# Exercise: defect formation energy, outward shift of the neighbours and maximum shift of a host atom for a set of point defects in crystals that contain aluminium

Using UPET with PET-MAD-S 1.6, the defect formation energy, outward shift of the neighbours and maximum shift of a host atom were calculated for each of 11 point defects in crystals that contain aluminium, and the table records the results.

```
crystal     crystal structure                                                                       defect  defect formation energy (eV)  mean outward shift of neighbours (Å)  max. shift of a host atom (Å)
Nb6AlGa                  Pm-3                                          Nb-on-Ga antisite, cell of 32 atoms                           1.2                                  0.02                          0.021
Be2AlGaIr4               R-3m                                                 Be vacancy, cell of 31 atoms                           2.4                                  0.00                          0.052
Al3Cu2Ir                 Cmmm                            Cu-on-Al antisite (8-fold site), cell of 24 atoms                           0.7                                  0.02                          0.056
Sc2AlN3                  C2/m                                   N vacancy (next to 6 Sc), cell of 35 atoms                           5.0                                  0.05                          0.056
AlP                      Imm2  P-on-Al antisite, +0.8% biaxial strain in the (110) plane, cell of 32 atoms                           4.4                                 -0.07                          0.077
NbAlWC                  P-6m2                                                  W vacancy, cell of 31 atoms                           1.5                                 -0.05                          0.079
Al10WMo                  P312                                   Al vacancy (site 2 of 5), cell of 35 atoms                           1.7                                 -0.04                          0.091
AlRhRu                   I4mm                                                 Ru vacancy, cell of 26 atoms                           0.9                                  0.00                          0.146
Al2GaInN4               P-42m                                          Al-on-In antisite, cell of 32 atoms                          -3.3                                 -0.19                          0.192
AlGaIn2N4                 I-4                            Al-on-In antisite (site 1 of 2), cell of 32 atoms                          -2.5                                 -0.19                          0.196
AlGaIn2O6                  Cm                            Al-on-In antisite (6-fold site), cell of 30 atoms                          -3.3                                 -0.15                          0.250
```

When the crystals were compared by maximum shift of a host atom and by outward shift of the neighbours, a larger maximum shift of a host atom was mostly matched by a smaller outward shift of the neighbours. This did not hold for the Ru vacancy in AlRhRu and the P-on-Al antisite in AlP. Although the maximum shift of a host atom was larger for the Ru vacancy in AlRhRu (0.146 Å) than for the P-on-Al antisite in AlP (0.077 Å), the outward shift of the neighbours of the Ru vacancy in AlRhRu (0.00 Å) was larger than that of the P-on-Al antisite in AlP (-0.07 Å). We split the table into the 3 crystals that contain indium and the others. The mean maximum shift of a host atom was 0.213 Å for the first group and 0.072 Å for the second. Reading down the column, we found the largest maximum shift of a host atom for the Al-on-In antisite in AlGaIn2O6 (0.250 Å) and the smallest maximum shift of a host atom for the Nb-on-Ga antisite in Nb6AlGa (0.021 Å). The defects were neutral, and their energies were for atoms exchanged with the pure elements.